Crystals of two elements: volume per atom and density

Here you will find 8 crystals of two elements, each with its volume per atom and density. None of these values are measured. They come from PBE calculations run in VASP 6.6.1.

| crystal | structure | volume per atom (Å³) | density (g/cm³) |
|---|---|---|---|
| B3N | P-6m2 | 11.29 | 1.7 |
| ZrO2 | Pbcm | 11.39 | 6.0 |
| Zn2O | I4_1/amd | 12.61 | 6.4 |
| GaCo | Fd-3m | 12.63 | 8.5 |
| Al3H2 | C2/m | 16.68 | 1.7 |
| Ge4P3 | Pm-3m | 19.52 | 4.7 |
| GeSn2 | P6/mmm | 25.65 | 6.7 |
| CsI | R3m | 60.56 | 3.6 |

Knowing the density of a crystal in this table tells you little about its volume per atom. The density follows directly from two numbers: the mean atomic mass and the volume per atom. Mass in u over volume in Å³, times 1.6605, gives g/cm³.